## Computed distance to the site's neighbours and change in volume per atom for point defects in crystals that contain titanium

For 7 point defects in crystals that contain titanium, the table gives the distance to the site's neighbours and change in volume per atom. The calculations used SevenNet-0 as implemented in SevenNet 0.13.0.

```
crystal	crystal structure	defect	mean distance to neighbours (Å)	change in volume (%)
TiSi2Ge3N8	Pm	S-doped, cell of 42 atoms	2.21	2.40
ZrTiCN	P4mm	25% V	2.22	-4.58
TiSi	Pnma	12.5% Zn, +2.4% biaxial strain in the (100) plane	2.63	0.88
Zr3Ti2Si3	P6_3/mcm	W-doped, cell of 32 atoms	2.70	-0.68
Sr2TiFeO6	Fm-3m	Ca-doped, cell of 40 atoms	2.75	-0.84
Ti3TaSi8	Amm2	12.5% Sb	2.77	4.86
Ti2In5	P4/mbm	Mg-doped, cell of 28 atoms	3.10	-0.13
```

The distance to the site's neighbours shows no clear trend with the change in volume per atom. Ti3TaSi8 with 12.5% Sb has the largest change in volume per atom, at 4.86 %, and ZrTiCN with 25% V the smallest, at -4.58 %. Averaged over the 4 crystals that contain silicon, the change in volume per atom is 1.86 %. The other crystals average -1.85 %.